**The band gap, surface energy, ionisation energy and mean nearest-neighbour distance of films that contain zinc**

This table lists the band gap, surface energy, ionisation energy and mean nearest-neighbour distance of 10 films that contain zinc. All values were calculated with PBEsol in VASP.

| crystal | crystal structure | film | band gap (eV) | surface energy (J/m²) | ionisation energy (eV) | mean nearest-neighbour distance (Å) |
|---|---|---|---|---|---|---|
| ZnAsS(010) | Pnma | 7.4 Å | 0.3 | 0.4 | 4.64 | 2.3133 |
| ZnHg2Te2S(010) | Imm2 | 8.8 Å | 0.5 | 0.2 | 4.87 | 2.5619 |
| ZnGeN2(11-20) | P3m1 | 4.8 Å | 0.6 | 1.4 | 5.64 | 1.8322 |
| Mg2ZnCdO4(11-20) | R-3m | 6.1 Å | 0.6 | 1.7 | 4.88 | 2.0368 |
| MgZnO2(110) | P4/mmm | 4.2 Å | 1.2 | 0.9 | 4.62 | 2.1081 |
| ZnCd3Se2S2(11-20) | R3m | 6.2 Å | 1.7 | 0.4 | 5.80 | 2.4498 |
| ZnCdSe2(010) | Cm | 8.3 Å | 1.7 | 0.3 | 5.80 | 2.4520 |
| Mg2Zn2Te3S(010) | Cm | 6.4 Å | 1.9 | 0.3 | 5.51 | 2.4804 |
| ZnF2(001) | rutile | 6.3 Å | 3.7 | 0.7 | 8.05 | 1.9261 |
| ZnCl2(110) | I-42d | 7.8 Å | 3.8 | 0.3 | 7.65 | 2.1999 |

Now compare mean nearest-neighbour distance and surface energy. Crystals with a larger mean nearest-neighbour distance mostly have a lower surface energy. This is a tendency, not a strict rule. The trend does not hold for every pair. Compare ZnCd3Se2S2(11-20) with ZnCl2(110). The mean nearest-neighbour distance of ZnCd3Se2S2(11-20) is 2.4498 Å, that of ZnCl2(110) is 2.1999 Å. But the surface energy of ZnCd3Se2S2(11-20) is higher, at 0.4 J/m² against 0.3 J/m². Which crystal has the highest surface energy? It is Mg2ZnCdO4(11-20), at 1.7 J/m². The lowest belongs to ZnHg2Te2S(010), at 0.2 J/m².